Values of c-axis product of resistivity and mean free path and maximum zone-centre phonon frequency without LO shift are given for 14 crystals of space group I4/mmm. They were obtained from PBEsol calculations run in the unnamed plane-wave code.

| crystal | c-axis product of resistivity and mean free path (×10⁻¹⁶ Ω m²) | max. phonon at Γ, no LO shift (cm⁻¹) |
|---|---|---|
| W2Mo3 | 6.96 | 244.84 |
| LaAu2B2 | 12.71 | 829.76 |
| BaAg2As2 | 16.98 | 175.51 |
| TiVGe | 15.64 | 326.16 |
| ZrHf2C3 | 31.22 | 613.88 |
| TaPt2 | 14.40 | 178.23 |
| Zr3C2N | 13.95 | 587.99 |
| LuC2 | 7.81 | 1626.77 |
| RbS2 | 9.70 | 592.51 |
| Ta2Mo3 | 9.01 | 263.56 |
| HfRu2Si2 | 10.19 | 520.45 |
| ZrCu2Si2 | 25.52 | 532.16 |
| Hf3C2N | 13.85 | 624.69 |
| LaMo2B2 | 58.63 | 486.16 |

The maximum zone-centre phonon frequency without LO shift does not follow the c-axis product of resistivity and mean free path in any consistent way here. Mean maximum zone-centre phonon frequency without LO shift: 863.33 cm⁻¹ for the 4 crystals that contain carbon, 414.93 cm⁻¹ for the rest.